Each row of the table is one of 16 sheets that contain phosphorus, and the columns give the electron affinity, ionisation energy and minimum direct gap. These numbers were not measured but calculated, with HSE06@PBE in GPAW. The atomic positions and cell shapes come from an earlier relaxation with PBE+D3(BJ).

```
crystal            form  electron affinity (eV)  ionisation energy (eV)  minimum direct gap (eV)
GeP            3 layers                     3.9                     4.9                    1.265
ZnPS3          2 layers                     3.4                     6.7                    3.576
LiPH2O2        2 layers                     0.7                     7.4                    6.794
SiP        single layer                     3.6                     6.2                    2.600
In2PBr     single layer                     5.1                     5.8                    1.388
SiGe2P3        2 layers                     3.8                     5.3                    1.571
Al2PCl         2 layers                     5.2                     6.4                    2.504
SnP2S6     single layer                     4.6                     6.9                    2.262
NbInP2Br2  single layer                     5.2                     6.0                    1.451
ZrP2H2O6       2 layers                     1.5                     7.9                    6.397
AlB3P2N2   single layer                     3.3                     5.9                    3.276
SiGeP2     single layer                     3.6                     6.0                    2.480
Pd3P2S8    single layer                     4.4                     7.3                    2.966
AsPS3          4 layers                     3.6                     6.2                    2.911
SiGe5P6    single layer                     3.6                     6.0                    2.537
AsPO4          2 layers                     4.1                    10.0                    5.966
```

The minimum direct gap spans a range from 1.265 eV for GeP up to 6.794 eV for LiPH2O2. These are the smallest and largest values in the table. As a rule, crystals with a higher ionisation energy also have a larger minimum direct gap, though the rule does not hold in every case. SnP2S6 does not follow this pattern. Its ionisation energy of 6.9 eV is higher than the 5.9 eV of AlB3P2N2, yet its minimum direct gap, 2.262 eV, is smaller than that of AlB3P2N2 (3.276 eV).